# Calculated gap between filled and empty levels and maximum atomic spin moment of point defects in crystals that contain oxygen

The table lists the gap between filled and empty levels and maximum atomic spin moment of 7 point defects in crystals that contain oxygen. All values were calculated with BLYP in SIESTA. Structural relaxation had been done with HSE06 before these calculations.

| crystal | crystal structure | defect | gap between filled and empty levels (eV) | max. spin moment of an atom (μB) |
|---|---|---|---|---|
| TaBiO4 | P-1 | Hf-doped, cell of 24 atoms | 0.00 | 0.195 |
| BaAl2O4 | P6_322 | 25% Pb | 0.00 | 0.234 |
| SnO2 | Pbcn | Cd-doped, cell of 24 atoms | 0.00 | 0.259 |
| Si2N2O | Cmc2_1 | Cd-doped, cell of 40 atoms | 0.03 | 0.630 |
| Y2CN2O2 | P6_3/mmc | C vacancy, cell of 41 atoms | 0.96 | 0.813 |
| ZrO2 | P2_1/c | 12.5% Ru | 0.02 | 1.400 |
| Ni2SiO4 | spinel | Pt-doped, cell of 28 atoms | 0.04 | 1.570 |

In general, a larger maximum atomic spin moment goes with a larger gap between filled and empty levels, with some exceptions. For ZrO2 with 12.5% Ru and Cd-doped Si2N2O the order is not as expected. ZrO2 with 12.5% Ru has a larger maximum atomic spin moment (1.400 μB against 0.630 μB) and a smaller gap between filled and empty levels (0.02 eV against 0.03 eV).